This table covers 8 indium-doped crystals. The substitution energy, change in volume per atom and distance to the site's neighbours shown for each were calculated with rVV10, with the unnamed plane-wave code as the code.

| crystal | crystal structure | defect | substitution energy (eV) | change in volume (%) | mean distance to neighbours (Å) |
|---|---|---|---|---|---|
| Sc2Ge2Te5 | P-3m1 | In-doped, cell of 36 atoms | -0.188 | 0.7 | 3.13 |
| Bi4Se3 | R-3m | In-doped, cell of 28 atoms | -0.052 | -0.9 | 2.98 |
| MgGe2Br6 | P-3m1 | In-doped, cell of 36 atoms | 0.078 | 0.7 | 2.94 |
| SnSb2Te2Se2 | R3m | In-doped, cell of 28 atoms | 0.155 | -0.9 | 2.82 |
| PbO | Pbcm | In-doped, cell of 32 atoms | 0.616 | -0.5 | 2.27 |
| SiS2 | P2_1/c | In-doped, cell of 36 atoms | 1.928 | 1.8 | 2.50 |
| WMoTe2S2 | P3m1 | In-doped, cell of 24 atoms | 3.074 | 3.0 | 2.80 |
| W3MoTeSe7 | Cm | In-doped, cell of 24 atoms | 3.378 | 3.6 | 2.80 |

On the whole, the substitution energy goes up with the change in volume per atom: where the change in volume per atom is larger, the substitution energy is mostly higher too. The trend does not hold for In-doped Sc2Ge2Te5 and In-doped SnSb2Te2Se2. The change in volume per atom is 0.7 % for In-doped Sc2Ge2Te5 and -0.9 % for In-doped SnSb2Te2Se2, while the substitution energy is -0.188 eV for In-doped Sc2Ge2Te5, which is lower than the 0.155 eV of In-doped SnSb2Te2Se2.

All defects here are neutral. Their energies assume atoms are exchanged with the pure elements.